Point defects in crystals that contain zirconium and their gap between filled and empty levels and defect formation energy

Calculations with r2SCAN+D3(BJ) in GPAW provided the gap between filled and empty levels and defect formation energy for the 9 point defects in crystals that contain zirconium in the following table.

| crystal | crystal structure | defect | gap between filled and empty levels (eV) | defect formation energy (eV) |
|---|---|---|---|---|
| Zr2HfS6 | P-3m1 | Hf-on-Zr antisite, cell of 36 atoms | 1.185 | −0.02 |
| ZrHfS4 | P2/m | Zr-on-Hf antisite, cell of 24 atoms | 1.185 | 0.02 |
| ZrSnSeS3 | P3m1 | S-on-Sn antisite, cell of 24 atoms | 0.788 | 3.25 |
| ZrTi2S6 | P-3m1 | Zr-on-Ti antisite, cell of 36 atoms | 0.403 | −0.87 |
| ZrSeS | P3m1 | F interstitial, cell of 28 atoms | 0.000 | −1.82 |
| ZrHfSe2S2 | Pm | H interstitial, cell of 25 atoms | 0.000 | 0.90 |
| ZrSe2 | CdI2 type | Cu interstitial, cell of 28 atoms | 0.000 | 0.37 |
| ZrHf3Se3S5 | Pm | Se vacancy (site 3 of 3), cell of 35 atoms | 0.000 | 3.75 |
| ZrTiSeS3 | P3m1 | Se vacancy, cell of 23 atoms | 0.000 | 2.41 |

Among these crystals, the highest defect formation energy belongs to the Se vacancy in ZrHf3Se3S5, at 3.75 eV, and the lowest to the F interstitial in ZrSeS, at −1.82 eV. Between defect formation energy and gap between filled and empty levels, the table shows no evident trend. Split by whether they contain selenium, the crystals give mean values of defect formation energy of 1.48 eV for the 6 that do and −0.29 eV for those that do not. Defect energies refer to neutral defects, with atoms exchanged with the pure elements.